## Crystals of two elements: calculated Fermi velocity and mean nearest-neighbour distance

Here we present Fermi velocity and mean nearest-neighbour distance for 13 crystals of two elements, all calculated with PW91 in GPAW 26.7.0.

| crystal | structure | mean Fermi velocity (×10⁵ m/s) | mean nearest-neighbour distance (Å) |
|---|---|---|---|
| SiGe | I-4m2 | 13.16 | 2.6092 |
| Si2Sn | I4/mmm | 11.68 | 2.6818 |
| SiPb | I-4m2 | 11.36 | 2.9013 |
| Hg2Pt | antifluorite | 10.55 | 2.8228 |
| AlPt | CsCl type | 10.20 | 2.6795 |
| InTe | CsCl type | 7.12 | 3.3544 |
| TiRu | CsCl type | 6.99 | 2.6675 |
| PdTe2 | CdI2 type | 6.41 | 2.7310 |
| PbTe | CsCl type | 5.97 | 3.4498 |
| MoC | rock salt | 5.67 | 2.1836 |
| SrCd | CsCl type | 5.56 | 3.5108 |
| ZnSe | rock salt | 4.82 | 2.6801 |
| MnNi3 | Cu3Au type | 2.38 | 2.5202 |

The mean nearest-neighbour distance ranges from 2.1836 Å for MoC to 3.5108 Å for SrCd. Here the mean nearest-neighbour distance and the Fermi velocity appear largely unrelated. Si2Sn and PdTe2 are close in mean nearest-neighbour distance (2.6818 Å, 2.7310 Å) yet far apart in Fermi velocity (11.68 ×10⁵ m/s, 6.41 ×10⁵ m/s).